Each row gives the volume per atom and formation energy of one of 16 crystals that contain antimony, as calculated with PBEsol in Quantum ESPRESSO.

| crystal | structure | volume per atom (Å³) | formation energy (eV/atom) |
|---|---|---|---|
| AlB5Sb6 | P3m1 | 19.358 | 0.379 |
| SiPbSb2 | P3m1 | 32.038 | 0.323 |
| AlIn3SbN3 | Pmm2 | 17.723 | −0.003 |
| BiSb | R3m | 32.141 | −0.012 |
| In4SbP2N | Cm | 24.372 | −0.013 |
| Mn2NiPdSb2 | P-62m | 16.609 | −0.015 |
| Sb3AsSe3 | R3m | 28.985 | −0.023 |
| In2SbAs | P3m1 | 31.304 | −0.104 |
| In4SbAs2P | Cm | 28.942 | −0.145 |
| AlIn3SbAs3 | Pmm2 | 28.318 | −0.192 |
| GaNi2Sb | Pmn2_1 | 14.748 | −0.272 |
| Sn2SbBr | P-6m2 | 30.651 | −0.288 |
| Ga8SbAs2P5 | R3m | 21.697 | −0.310 |
| Rb3SbBr6 | Fm-3m | 41.789 | −1.390 |
| SrZnSbF | P4/nmm | 21.076 | −1.785 |
| NbSbO5 | Cmc2_1 | 14.218 | −1.939 |

Of all entries, Rb3SbBr6 has the largest volume per atom, at 41.789 Å³, and NbSbO5 the smallest, at 14.218 Å³. In this table, volume per atom and formation energy show no clear relation.